Worked example: Young's modulus and longitudinal speed of sound of crystals of 5 elements

Here we look at 11 crystals of 5 elements. Their Young's modulus and longitudinal speed of sound, given in the table, come from calculations with HSE06 carried out in the unnamed plane-wave code.

| crystal | structure | Young's modulus (GPa) | longitudinal speed of sound (km/s) |
|---|---|---|---|
| BaCaAlRuO6 | F-43m | 274.37 | 7.56 |
| ZnAlGaSiAs4 | I-4 | 115.44 | 5.48 |
| AlB2SbAsP | Cm | 187.91 | 6.90 |
| Al2B4Sb2AsP3 | Cm | 194.60 | 7.24 |
| CaMgGaAgSe4 | I-4 | 32.03 | 3.82 |
| BaSrCa2Sb2O | Imm2 | 61.05 | 3.97 |
| BaSrAgSbO6 | I-4 | 93.70 | 4.99 |
| Ga2CuAgTeSe3 | P1 | 62.48 | 3.95 |
| LiCdAgSiS4 | I-4 | 54.18 | 4.60 |
| ZnGa2CdCu2S6 | P1 | 82.53 | 5.11 |
| BaSr2CaSb2O | I4mm | 58.86 | 3.83 |

As a rule, though not without exceptions, a higher longitudinal speed of sound goes together with a higher Young's modulus in this table. One exception is LiCdAgSiS4 compared with Ga2CuAgTeSe3. Its longitudinal speed of sound of 4.60 km/s exceeds the 3.95 km/s of Ga2CuAgTeSe3, while its Young's modulus of 54.18 GPa is lower than the 62.48 GPa of Ga2CuAgTeSe3.